We calculate density of states near the Fermi level, maximum zone-centre phonon frequency without LO shift and lattice parameter a for 12 crystals with the half-Heusler structure with r2SCAN, running VASP, and list the results below.

| crystal | DOS within 0.2 eV of the Fermi level (states/eV per atom) | max. phonon at Γ, no LO shift (cm⁻¹) | a (Å) |
|---|---|---|---|
| CaAuBi | 0.10 | 176.2 | 6.9147 |
| MgAuSb | 0.14 | 193.6 | 6.4726 |
| PtRhSi | 0.32 | 357.2 | 5.6241 |
| AlInPt | 0.37 | 215.2 | 6.1785 |
| MgAlAu | 0.39 | 267.7 | 6.1807 |
| CaHgBi | 0.65 | 137.6 | 7.2287 |
| ScInSn | 0.97 | 159.9 | 6.8821 |
| YPdSn | 1.01 | 167.2 | 6.6169 |
| PtMoSi | 1.25 | 252.6 | 5.8934 |
| NbCoSb | 1.28 | 225.7 | 5.9368 |
| YAlAu | 1.35 | 211.2 | 6.5795 |
| HfAlPd | 1.69 | 242.1 | 6.1721 |

We see a general tendency for a larger lattice parameter a to go with a lower maximum zone-centre phonon frequency without LO shift. Not every pair follows the pattern. For MgAlAu and NbCoSb, the lattice parameters a are 6.1807 Å and 5.9368 Å, so MgAlAu has the larger lattice parameter a, yet the maximum zone-centre phonon frequencies without LO shift are 267.7 cm⁻¹ and 225.7 cm⁻¹, and the maximum zone-centre phonon frequency without LO shift of MgAlAu is the higher one.